The density and formation energy of crystals of space group Fdd2

For 12 crystals of space group Fdd2, the following table gives the density and formation energy as calculated with PET-MAD-S 1.6 in UPET.

| crystal | density (g/cm³) | formation energy (eV/atom) |
|---|---|---|
| TaSiGe | 10.34 | −0.311 |
| TiWSn4 | 9.21 | 0.042 |
| HfSiGe | 9.17 | −0.443 |
| LiPb | 7.52 | −0.255 |
| ZrSiGe | 6.07 | −0.531 |
| TiSiGe | 5.54 | −0.442 |
| In2TeS | 5.49 | −0.544 |
| NaBiS2 | 5.14 | −0.892 |
| BaSbBr | 4.74 | −1.218 |
| SrSbBr | 4.53 | −1.108 |
| CaSbBr | 4.22 | −1.003 |
| NaLiH4N2 | 1.39 | −0.465 |

The density is highest for TaSiGe, at 10.34 g/cm³, and lowest for NaLiH4N2, at 1.39 g/cm³. Where the formation energy is higher, the density is mostly higher too. Compared with NaBiS2, NaLiH4N2 has a higher formation energy, −0.465 eV/atom against −0.892 eV/atom, but a density that is lower, 1.39 g/cm³ against 5.14 g/cm³. Of the crystals in the table, 4 contain germanium. Their mean density is 7.78 g/cm³, that of the others 5.28 g/cm³.